Electron affinity, mean nearest-neighbour distance, surface energy and ionisation energy for a set of films with (001) faces that contain arsenic

The following values of the electron affinity, mean nearest-neighbour distance, surface energy and ionisation energy refer to 7 films with (001) faces that contain arsenic and were obtained from PBEsol calculations performed with the unnamed plane-wave code.

| crystal | crystal structure | film | electron affinity (eV) | mean nearest-neighbour distance (Å) | surface energy (J/m²) | ionisation energy (eV) |
|---|---|---|---|---|---|---|
| NaMgAs(001) | P4/nmm | 14.2 Å | 1.970 | 2.823 | 0.29 | 3.0 |
| LaAs2(001) | P2_1/c | 15.2 Å | 3.454 | 2.662 | 1.03 | 3.5 |
| Cd2As3I(001) | C2/c | 7.8 Å | 4.397 | 2.594 | 0.52 | 4.8 |
| RhAsTe(001) | P2_13 | 12.3 Å | 4.701 | 2.477 | 1.05 | 4.8 |
| PtSbAs(001) | P2_13 | 6.2 Å | 4.535 | 2.483 | 0.98 | 4.9 |
| CuPbAsO4(001) | P-1 | 15.0 Å | 4.820 | 1.827 | 0.68 | 6.5 |
| Zn2CuAs2O8(001) | P-1 | 18.8 Å | 6.426 | 1.754 | 0.29 | 7.1 |

Taken as a whole, the data suggest that a larger electron affinity is usually accompanied by a higher ionisation energy. The tendency does not hold for RhAsTe(001) and PtSbAs(001). With an electron affinity of 4.701 eV, RhAsTe(001) exceeds PtSbAs(001) (4.535 eV) in this respect, but its ionisation energy of 4.8 eV is lower than that of PtSbAs(001), which is 4.9 eV. The ionisation energy ranges from 3.0 eV for NaMgAs(001) to 7.1 eV for Zn2CuAs2O8(001).